We consider here 11 point defects in crystals that contain germanium, whose change in volume per atom, substitution energy and distance to the site's neighbours were computed with PBEsol in GPAW and are listed in the table that follows.

<table>
<tr><th>crystal</th><th>crystal structure</th><th>defect</th><th>change in volume (%)</th><th>substitution energy (eV)</th><th>mean distance to neighbours (Å)</th></tr>
<tr><td>Zn2SiGeP4</td><td>I-4</td><td>Sn-doped, cell of 32 atoms</td><td>2.2</td><td>0.71</td><td>2.475</td></tr>
<tr><td>SiGe4Sn3</td><td>P3m1</td><td>Sb-doped, cell of 32 atoms</td><td>2.1</td><td>0.01</td><td>2.728</td></tr>
<tr><td>Ge3N4</td><td>Fd-3m</td><td>C-doped, cell of 28 atoms</td><td>1.0</td><td>3.31</td><td>1.993</td></tr>
<tr><td>SiGe3</td><td>P6_3mc</td><td>Al-doped, −1.6% biaxial strain in the (0001) plane, cell of 32 atoms</td><td>0.6</td><td>0.49</td><td>2.413</td></tr>
<tr><td>RuGe</td><td>P2_13</td><td>Os-doped, cell of 32 atoms</td><td>0.2</td><td>0.74</td><td>2.770</td></tr>
<tr><td>SiGe</td><td>P-3m1</td><td>As-doped, cell of 32 atoms</td><td>0.1</td><td>0.45</td><td>2.441</td></tr>
<tr><td>Si3Ge</td><td>Fmm2</td><td>As-doped, cell of 32 atoms</td><td>0.1</td><td>0.27</td><td>2.441</td></tr>
<tr><td>Ge2SnTe2Se</td><td>P3m1</td><td>S-doped, cell of 24 atoms</td><td>-0.8</td><td>0.00</td><td>2.872</td></tr>
<tr><td>K3LiGe4</td><td>Pnma</td><td>Ba-doped, cell of 32 atoms</td><td>-0.9</td><td>-0.25</td><td>3.827</td></tr>
<tr><td>GeS</td><td>R3m</td><td>P-doped, cell of 32 atoms</td><td>-1.1</td><td>0.86</td><td>2.597</td></tr>
<tr><td>Ge</td><td>diamond</td><td>N-doped, cell of 32 atoms</td><td>-3.3</td><td>1.92</td><td>2.104</td></tr>
</table>

The extremes of distance to the site's neighbours are found in Ba-doped K3LiGe4 (3.827 Å) and C-doped Ge3N4 (1.993 Å). On the whole, crystals with a larger distance to the site's neighbours have a lower substitution energy, though the tendency is not without exceptions. Compare Os-doped RuGe with As-doped Si3Ge: the distance to the site's neighbours is larger for Os-doped RuGe (2.770 Å, against 2.441 Å), whereas the substitution energy is higher (0.74 eV, against 0.27 eV). The tendency is also broken by P-doped GeS and Al-doped SiGe3. Of the two, P-doped GeS has the larger distance to the site's neighbours, 2.597 Å as against 2.413 Å, while its substitution energy (0.86 eV) is nonetheless higher than that of Al-doped SiGe3 (0.49 eV).

All defects considered are neutral. Their energies are taken with respect to exchange of atoms with the pure elements.